## Crystals of space group R-3 compared by band gap, formation energy, density and mean nearest-neighbour distance

Here we have 10 crystals of space group R-3, and for each one the band gap, formation energy, density and mean nearest-neighbour distance were calculated with PBEsol, using VASP.

```
crystal    band gap (eV)  formation energy (eV/atom)  density (g/cm³)  mean nearest-neighbour distance (Å)
VAl3O6              0.00                       -2.92              4.3                               1.8690
MgNi4S6             0.00                       -0.50              4.8                               2.2986
ScSbO3              2.42                       -2.41              5.4                               2.0788
AlGa3O6             3.29                       -2.25              5.8                               1.9048
Na2NbBiO6           1.14                       -1.88              5.9                               2.0591
La2ScFeO6           0.00                       -3.03              6.7                               2.0261
La2NiHgO6           0.97                       -2.06              8.2                               2.0248
InBiO3              1.57                       -1.43              8.6                               2.1960
LaPb2BiO6           1.54                       -1.68              8.7                               2.2338
Ir3RuSe8            0.00                       -0.34             10.1                               2.4644
```

There is a tendency here: where the mean nearest-neighbour distance is larger, the formation energy is usually higher too. Compare ScSbO3 with La2NiHgO6. The mean nearest-neighbour distance is larger for ScSbO3 (2.0788 Å against 2.0248 Å), but the formation energy of ScSbO3 is lower (-2.41 eV/atom against -2.06 eV/atom). We see the same kind of exception again with La2ScFeO6 and AlGa3O6. Here La2ScFeO6 has the larger mean nearest-neighbour distance, 2.0261 Å against 1.9048 Å for AlGa3O6, so you might expect its formation energy to follow, but the formation energy of La2ScFeO6 is lower, at -3.03 eV/atom compared with -2.25 eV/atom.